# Calculated lattice parameter a and band gap of crystals of space group I-42m that contain tellurium

Listed below are 9 crystals of space group I-42m that contain tellurium with their lattice parameter a and band gap, all calculated with HSE06 using the unnamed plane-wave code.

| crystal | a (Å) | band gap (eV) |
|---|---|---|
| Ca2GaAgTe4 | 6.6736 | 2.09 |
| CdAu2SnTe4 | 6.4499 | 0.00 |
| Mn2GaAgTe4 | 6.4070 | 1.19 |
| Cu2HgPbTe4 | 6.3267 | 0.00 |
| Ag2HgSiTe4 | 6.3001 | 0.67 |
| MgCu2GeTe4 | 6.1868 | 0.98 |
| CdCu2SiTe4 | 6.1635 | 1.32 |
| AlCu2AgTe4 | 6.1597 | 0.00 |
| ZnCu2GeTe4 | 6.0434 | 0.49 |

Among these crystals, the lattice parameter a is largest for Ca2GaAgTe4 (6.6736 Å) and smallest for ZnCu2GeTe4 (6.0434 Å). Sorting by the band gap gives no clear order in the lattice parameter a.